# Results for films with (11-20) faces: surface energy and work function

Each row below is one of 12 films with (11-20) faces, with its surface energy and work function as calculated by GPAW 26.7.0 using PBE.

| crystal | crystal structure | film | surface energy (J/m²) | work function (eV) |
|---|---|---|---|---|
| NaNbO2(11-20) | P6_3/mmc | 6.0 Å | 1.7 | 2.59 |
| ZrWC(11-20) | P3m1 | 4.7 Å | 2.6 | 3.33 |
| CaSiGe(11-20) | R3m | 5.9 Å | 0.8 | 3.57 |
| TaCu(11-20) | WC type | 5.6 Å | 1.9 | 3.74 |
| CoAg(11-20) | R-3m | 9.5 Å | 1.0 | 4.21 |
| CoCu(11-20) | WC type | 5.0 Å | 1.9 | 4.42 |
| SiGeC(11-20) | P3m1 | 6.7 Å | 0.8 | 4.51 |
| CoTe(11-20) | NiAs type | 7.9 Å | 0.5 | 4.55 |
| MnNiGe(11-20) | P6_3/mmc | 6.1 Å | 1.4 | 4.67 |
| Si6SnPb(11-20) | R3m | 12.3 Å | 0.8 | 4.69 |
| As(11-20) | R-3m | 9.5 Å | 0.6 | 4.74 |
| CoPdSeO(11-20) | R3m | 4.8 Å | 0.6 | 5.02 |

Among the crystals in the table, CoPdSeO(11-20) has the largest work function at 5.02 eV, and NaNbO2(11-20) has the smallest at 2.59 eV. On the whole, work function and surface energy move in opposite directions here: a larger work function usually comes with a lower surface energy. An example that goes the other way: the work function of CoCu(11-20) (4.42 eV) is larger than that of CaSiGe(11-20) (3.57 eV), and still CoCu(11-20) has a higher surface energy, 1.9 J/m² compared with 0.8 J/m².